For 10 crystals that contain phosphorus, the Debye temperature, density and estimated Vickers hardness given here were computed at the PET-MAD-S 1.6 level using UPET 0.3.1.

```
crystal        structure  elastic Debye temperature (K)  density (g/cm³)  estimated Vickers hardness (GPa)
In8Sb3P5              Pm                          240.0              5.2                               3.8
In2AsP                C2                          252.8              5.2                               4.0
GaIn2Sb2P             Cm                          241.5              5.4                               4.1
Al2In4SbAs3P2         P1                          278.4              4.8                               4.5
Ga6Sb3AsP2            Pm                          301.8              5.1                               5.5
Ga5As4P             Imm2                          337.4              5.1                               6.3
Al3As2P             P3m1                          422.0              3.3                               6.3
Al2Ga4As3P3           P1                          384.1              4.2                               6.6
AlGa5As3P3            Cm                          373.3              4.5                               6.7
AlB3Sb2P2           Amm2                          518.4              4.5                              11.1
```

- Taken as a whole, the entries with a higher Debye temperature show a lower density in most cases.
- One departure concerns Ga5As4P and Al2In4SbAs3P2. The Debye temperature is 337.4 K for Ga5As4P and 278.4 K for Al2In4SbAs3P2, while the density is 5.1 g/cm³ and 4.8 g/cm³ respectively, so the density of Ga5As4P is higher despite the higher Debye temperature.
- Splitting the table by whether the crystals contain aluminium gives mean densities of 4.3 g/cm³ for those 5 and 5.2 g/cm³ for the rest.
- The highest density in the table belongs to GaIn2Sb2P (5.4 g/cm³), and the lowest to Al3As2P (3.3 g/cm³).